The table lists the mean nearest-neighbour distance, Young's modulus and Debye temperature of 10 crystals that contain silicon, as calculated with SevenNet-0 in SevenNet.

| crystal | mean nearest-neighbour distance (Å) | Young's modulus (GPa) | elastic Debye temperature (K) |
|---|---|---|---|
| Si2Sn3 (Cm) | 2.5461 | 44.59 | 204 |
| SiGe7 (P-43m) | 2.4527 | 48.16 | 227 |
| Ni3RuSi8 (Cmmm) | 2.3628 | 42.81 | 242 |
| CoNi2PdSi8 (Pmm2) | 2.3403 | 49.21 | 259 |
| Rh2SiGe (P2_1/c) | 2.4511 | 90.36 | 267 |
| Zr3Co3Si2Ge (P-62m) | 2.5366 | 145.23 | 374 |
| Co3IrSi3Ge (Pm) | 2.3321 | 166.62 | 384 |
| ZnSiO3 (Ibam) | 1.7013 | 80.23 | 412 |
| YScSi2O7 (C2/c) | 1.7387 | 153.57 | 574 |
| MgZnSi2O6 (R3) | 1.8273 | 225.84 | 710 |

The Debye temperature broadly runs against the mean nearest-neighbour distance: where the mean nearest-neighbour distance is larger, the Debye temperature is mostly lower. An exception is found in Zr3Co3Si2Ge and Ni3RuSi8: although the mean nearest-neighbour distance of Zr3Co3Si2Ge is larger (2.5366 Å against 2.3628 Å), its Debye temperature is higher than that of Ni3RuSi8 (374 K against 242 K). Similarly, MgZnSi2O6 and ZnSiO3 do not conform. The mean nearest-neighbour distance of MgZnSi2O6, 1.8273 Å, is larger than the 1.7013 Å of ZnSiO3. Even so, the Debye temperature of MgZnSi2O6 (710 K) is higher than that of ZnSiO3 (412 K).